This brief covers 8 crystals that contain barium. Their band gaps were calculated with r2SCAN, run in the unnamed code. The crystal structures had been relaxed beforehand with PBEsol. The mean atomic mass column follows directly from each formula and was not calculated.

\begin{tabular}{lrr}
\hline
crystal & band gap (eV) & mean atomic mass (u) \\
\hline
Ba2CdAs2 (Cmc2\_1) & 0.87 & 107.4 \\
BaMn2Bi2 (I4/mmm) & 0.31 & 133.0 \\
BaMn2As2 (I4/mmm) & 0.30 & 79.4 \\
BaMn2Sb2 (I4/mmm) & 0.28 & 98.1 \\
BaNi2As2 (I4/mmm) & 0.00 & 80.9 \\
BaSrRh4Ge4 (C2/m) & 0.00 & 92.7 \\
Ba2VSbO6 (Pm) & 0.00 & 54.3 \\
BaMn2P2 (I4/mmm) & 0.00 & 61.8 \\
\hline
\end{tabular}

Moving one element down its group gives BaMn2P2 0.00 eV, BaMn2As2 0.30 eV, BaMn2Sb2 0.28 eV, BaMn2Bi2 0.31 eV, and the band gap does not change in one direction. Where the mean atomic mass is higher, the band gap is mostly larger too. BaSrRh4Ge4 and BaMn2As2 run against this: BaSrRh4Ge4 has the higher mean atomic mass (92.7 u against 79.4 u), yet its band gap is smaller, 0.00 eV against 0.30 eV. Crystals that contain arsenic (3 in the table) average 0.39 eV in band gap, and the rest 0.12 eV.